**Calculated elastic constant C12, density and maximum zone-centre phonon frequency without LO shift of crystals of two elements**

We ran PBEsol calculations in SIESTA for 16 crystals of two elements. The table shows the resulting elastic constant C12, density and maximum zone-centre phonon frequency without LO shift.

```
crystal	structure	C12 (GPa)	density (g/cm³)	max. phonon at Γ, no LO shift (cm⁻¹)
CuS	zinc blende	89	4.628	291.9
HfW2	cubic Laves	186	16.859	279.0
Si5Ge3	P-43m	53	3.482	471.9
WSi2	I4/mmm	127	9.896	443.9
VCr	CsCl type	163	7.128	325.2
TaAl	P4/mmm	38	10.531	308.2
GaP	zinc blende	60	4.073	360.0
Mg2Si	antifluorite	26	1.988	286.0
NaCl	rock salt	10	2.186	180.1
RuSi	P2_13	174	8.261	448.4
NaGe2	CdI2 type	25	3.967	245.3
Na2O	Pn-3m	33	1.655	438.5
Sn4Pb	I-4m2	21	6.167	180.7
VRu	CsCl type	237	9.549	97.0
GaSb	wurtzite	33	5.465	225.5
Y2O3	P-3m1	149	5.633	508.1
```

The elastic constant C12 is highest for VRu, with 237 GPa, and lowest for NaCl, with 10 GPa. The elastic constant C12 and the density mostly go together: a higher elastic constant C12 usually means a higher density. Si5Ge3 is an exception. Its elastic constant C12 is higher than that of Sn4Pb (53 GPa against 21 GPa), but its density is lower (3.482 g/cm³ against 6.167 g/cm³).